Below are 15 crystals of space group Fmm2 that contain copper, each with its mean nearest-neighbour distance and density as calculated with PBE in VASP 6.6.1.

```
crystal        mean nearest-neighbour distance (Å)  density (g/cm³)
Cu2SiP2Cl2                                   2.158            2.861
Cu2GeP2Cl2                                   2.319            3.731
Cu2SnP2Cl2                                   2.344            3.951
Cu3AsP2Cl2                                   2.310            4.003
Cs2Cu2IBr5                                   2.716            4.402
Cu3SbP2Cl2                                   2.327            4.446
FeCu2SnS4                                    2.323            4.449
Cu2PbP2Cl2                                   2.350            4.725
MnCu2SnSe2S2                                 2.381            4.851
Cu3BiP2Cl2                                   2.340            5.280
FeCu2SnSe4                                   2.449            5.438
Al3InCu2                                     2.599            5.481
Al8CoNiCu4Pt2                                2.552            7.585
Cu12SiGeSn2                                  2.587            8.397
NiCuRu                                       2.488            9.819
```

- NiCuRu has the highest density in the table, at 9.819 g/cm³, and Cu2SiP2Cl2 the lowest, at 2.861 g/cm³.
- Where the density is higher, the mean nearest-neighbour distance is mostly larger too.
- Counter to this tendency, the mean nearest-neighbour distance of Cu3BiP2Cl2 (2.340 Å) is smaller than that of Cs2Cu2IBr5 (2.716 Å), even though the density of Cu3BiP2Cl2 is higher (5.280 g/cm³ vs 4.402 g/cm³).
- A further exception is FeCu2SnS4. Compared with Cu2SnP2Cl2, it shows a higher density (4.449 g/cm³ versus 3.951 g/cm³) but a mean nearest-neighbour distance that is smaller (2.323 Å versus 2.344 Å).
- With only one element exchanged down its group, the density grows step by step: Cu2SiP2Cl2 2.861 g/cm³, Cu2GeP2Cl2 3.731 g/cm³, Cu2SnP2Cl2 3.951 g/cm³, Cu2PbP2Cl2 4.725 g/cm³.
- Averaged over the 7 crystals that contain phosphorus, the density is 4.142 g/cm³, compared with 6.303 g/cm³ for the rest.

The densities from PBE tend to be slightly low because the method usually gives slightly larger volumes than measured. Whether each of these crystals can actually be made lies outside what such calculations show, and some exist only on paper.